Calculations with PBEsol in VASP gave the degree of spin polarisation near the Fermi level and net spin moment per atom of the 13 crystals of space group P4/mmm that contain oxygen listed here. The geometries used here came from an earlier relaxation with PBE.

```
crystal    degree of spin polarisation (%)  net moment per atom (μB)
ZnFeO2                                56.3                      0.77
MgFeO2                                59.4                      0.72
LaFeSO2                               58.3                      0.65
LaCrSO2                               89.8                      0.59
LaYFe2O6                              63.7                      0.57
BaHfFe2O6                             64.7                      0.54
Sr2NbFeO6                             41.7                      0.38
La2TiFeO6                             38.9                      0.30
La2AlFeO6                             56.3                      0.23
Sr2HfRuO6                             49.1                      0.20
BaTi3O6                               60.6                      0.17
LaV2AgO6                              32.9                      0.16
LaTiAl2O6                             99.9                      0.10
```

LaTiAl2O6 showed the highest degree of spin polarisation near the Fermi level in the table (99.9 %), while the lowest degree of spin polarisation near the Fermi level, 32.9 %, was found for LaV2AgO6. In these data, the net spin moment per atom did not follow the degree of spin polarisation near the Fermi level in any recognisable way.